# Computed mean nearest-neighbour distance, surface energy and density of states near the Fermi level: films that contain vanadium

The mean nearest-neighbour distance, surface energy and density of states near the Fermi level shown here for 11 films that contain vanadium are calculated values. The unnamed code was used, with r2SCAN as the method.

```json
[
  {"crystal": "ZrTiVN3(11-20)", "crystal structure": "P3m1", "film": "6.1 Å", "mean nearest-neighbour distance (Å)": 1.986, "surface energy (J/m²)": 2.500, "DOS within 0.2 eV of the Fermi level (states/eV per atom)": 0.45},
  {"crystal": "VMoN2(11-20)", "crystal structure": "P-6m2", "film": "4.2 Å", "mean nearest-neighbour distance (Å)": 1.991, "surface energy (J/m²)": 2.664, "DOS within 0.2 eV of the Fermi level (states/eV per atom)": 0.55},
  {"crystal": "Nb2V2CN3(100)", "crystal structure": "Imm2", "film": "7.2 Å", "mean nearest-neighbour distance (Å)": 2.032, "surface energy (J/m²)": 3.010, "DOS within 0.2 eV of the Fermi level (states/eV per atom)": 0.62},
  {"crystal": "HfVSi4(010)", "crystal structure": "Amm2", "film": "5.4 Å", "mean nearest-neighbour distance (Å)": 2.480, "surface energy (J/m²)": 1.936, "DOS within 0.2 eV of the Fermi level (states/eV per atom)": 0.64},
  {"crystal": "VAl3(100)", "crystal structure": "I4/mmm", "film": "7.5 Å", "mean nearest-neighbour distance (Å)": 2.633, "surface energy (J/m²)": 2.114, "DOS within 0.2 eV of the Fermi level (states/eV per atom)": 0.72},
  {"crystal": "V2CoRuGe2(100)", "crystal structure": "Pmn2_1", "film": "3.8 Å", "mean nearest-neighbour distance (Å)": 2.326, "surface energy (J/m²)": 1.843, "DOS within 0.2 eV of the Fermi level (states/eV per atom)": 0.85},
  {"crystal": "VSn2(010)", "crystal structure": "Fddd", "film": "4.7 Å", "mean nearest-neighbour distance (Å)": 2.583, "surface energy (J/m²)": 0.956, "DOS within 0.2 eV of the Fermi level (states/eV per atom)": 0.86},
  {"crystal": "V3Cu2(001)", "crystal structure": "I4/mmm", "film": "13.7 Å", "mean nearest-neighbour distance (Å)": 2.532, "surface energy (J/m²)": 2.297, "DOS within 0.2 eV of the Fermi level (states/eV per atom)": 0.88},
  {"crystal": "Nb2VSn(010)", "crystal structure": "Ama2", "film": "3.7 Å", "mean nearest-neighbour distance (Å)": 2.546, "surface energy (J/m²)": 2.086, "DOS within 0.2 eV of the Fermi level (states/eV per atom)": 0.96},
  {"crystal": "V8N(100)", "crystal structure": "P4_2/mnm", "film": "17.2 Å", "mean nearest-neighbour distance (Å)": 2.199, "surface energy (J/m²)": 2.928, "DOS within 0.2 eV of the Fermi level (states/eV per atom)": 1.01},
  {"crystal": "VPt3(111)", "crystal structure": "Cu3Au type", "film": "11.3 Å", "mean nearest-neighbour distance (Å)": 2.676, "surface energy (J/m²)": 1.926, "DOS within 0.2 eV of the Fermi level (states/eV per atom)": 1.02}
]
```

For Nb2V2CN3(100), a surface energy of 3.010 J/m² is calculated, which is the highest in the table. The lowest surface energy is that of VSn2(010), 0.956 J/m². A tendency can be seen for the mean nearest-neighbour distance to be smaller in crystals whose surface energy is higher.

An exception is found for VAl3(100) and V2CoRuGe2(100): the surface energy of VAl3(100) is higher (2.114 J/m² against 1.843 J/m²), yet its mean nearest-neighbour distance is larger (2.633 Å against 2.326 Å). A mean surface energy of 2.776 J/m² is found for the 4 crystals that contain nitrogen, compared with 1.880 J/m² for the rest.